**Defect formation energy and maximum gap near the Fermi level of point defects in crystals that contain phosphorus**

For 14 point defects in crystals that contain phosphorus, the defect formation energy and maximum gap near the Fermi level were calculated with PBE in Quantum ESPRESSO, and the results are collected in the table.

```
crystal     crystal structure                                                   defect  defect formation energy (eV)  max. gap near the Fermi level (eV)
Ga2AsP                  P-4m2                       As-on-P antisite, cell of 32 atoms                           0.1                                 0.8
Al3In3As5P               P3m1        As-on-In antisite (site 3 of 3), cell of 36 atoms                           1.3                                 0.5
AlP               zinc blende                       P-on-Al antisite, cell of 54 atoms                           1.7                                 0.6
Al2GaAs2P                P3m1        P-on-As antisite (next to 4 Al), cell of 24 atoms                          -0.3                                 1.3
Ga5InP6                    Cm               Ga vacancy (site 4 of 5), cell of 23 atoms                           4.0                                 0.8
AlGa3As2P2                R3m                      Ga-on-Al antisite, cell of 32 atoms                           0.3                                 0.9
GaAlP2                    R3m                         O interstitial, cell of 29 atoms                          -1.8                                 1.5
B2PN                      R3m  P-on-B antisite (next to 3 N and 1 P), cell of 28 atoms                           2.3                                 0.4
Al3GaAs2P2                 Pm         P-on-Al antisite (site 3 of 3), cell of 32 atoms                           2.8                                 0.7
Al2Ga3InP6                 Pm        In-on-Al antisite (site 1 of 2), cell of 24 atoms                           1.0                                 1.4
GaP               zinc blende                        Ga interstitial, cell of 33 atoms                           4.6                                 0.8
Ga6AsP5                  Pmm2         As-on-P antisite (site 3 of 3), cell of 24 atoms                           0.2                                 1.2
AlInP2                  P-4m2                       P-on-Al antisite, cell of 32 atoms                           3.0                                 0.5
AlGa4As2P3               Imm2                       P-on-As antisite, cell of 30 atoms                          -0.2                                 1.1
```

Of the crystals in the table, the O interstitial in GaAlP2 has the largest maximum gap near the Fermi level at 1.5 eV, and the P-on-B antisite in B2PN has the smallest, at 0.4 eV. There is a tendency for the defect formation energy to be lower where the maximum gap near the Fermi level is larger.

The Ga vacancy in Ga5InP6 and the As-on-In antisite in Al3In3As5P go against this tendency. The maximum gap near the Fermi level of the Ga vacancy in Ga5InP6 is larger (0.8 eV against 0.5 eV), while its defect formation energy is higher: 4.0 eV against 1.3 eV. The 10 crystals that contain gallium have a mean maximum gap near the Fermi level of 1.1 eV, compared with 0.5 eV for the others.